## Density of states near the Fermi level and mean nearest-neighbour distance of films with (111) faces, computed values

All density of states near the Fermi level and mean nearest-neighbour distance values for the 13 films with (111) faces below were calculated in the unnamed plane-wave code at the r2SCAN level.

<table>
<tr><th>crystal</th><th>crystal structure</th><th>film</th><th>DOS within 0.2 eV of the Fermi level (states/eV per atom)</th><th>mean nearest-neighbour distance (Å)</th></tr>
<tr><td>Cu3Au(111)</td><td>Cu3Au type</td><td>12.9 Å</td><td>0.3</td><td>2.6002</td></tr>
<tr><td>NiSi2(111)</td><td>fluorite</td><td>18.7 Å</td><td>0.3</td><td>2.3115</td></tr>
<tr><td>Cu2Ag3(111)</td><td>–</td><td>12 Å, Cu at the surface</td><td>0.3</td><td>2.7067</td></tr>
<tr><td>NaPb3(111)</td><td>Cu3Au type</td><td>8.4 Å</td><td>0.3</td><td>3.3727</td></tr>
<tr><td>LiAl3(111)</td><td>Cu3Au type</td><td>11.6 Å</td><td>0.4</td><td>2.8058</td></tr>
<tr><td>CoSi2(111)</td><td>fluorite</td><td>12.4 Å</td><td>0.5</td><td>2.2810</td></tr>
<tr><td>W2Mo9(111)</td><td>–</td><td>10 Å, W at the surface</td><td>0.6</td><td>2.5842</td></tr>
<tr><td>Mo(111)</td><td>–</td><td>10 Å, Mo at the surface</td><td>0.7</td><td>2.5859</td></tr>
<tr><td>Th2In3Pb3(111)</td><td>–</td><td>11 Å, In at the surface</td><td>0.7</td><td>3.2954</td></tr>
<tr><td>Th2Sn3Pb3(111)</td><td>–</td><td>11 Å, Sn at the surface</td><td>0.8</td><td>3.2253</td></tr>
<tr><td>W(111)</td><td>bcc</td><td>6.4 Å</td><td>0.8</td><td>2.6308</td></tr>
<tr><td>Ta(111)</td><td>–</td><td>10 Å, Ta at the surface</td><td>1.1</td><td>2.7309</td></tr>
<tr><td>Ir(111)</td><td>fcc</td><td>6.6 Å</td><td>1.2</td><td>2.6654</td></tr>
</table>

Within this set, knowing the mean nearest-neighbour distance of a crystal says little about its density of states near the Fermi level. Cu3Au(111) and W(111) have nearly the same mean nearest-neighbour distance, 2.6002 Å and 2.6308 Å, but clearly different values of the density of states near the Fermi level, 0.3 states/eV per atom and 0.8 states/eV per atom.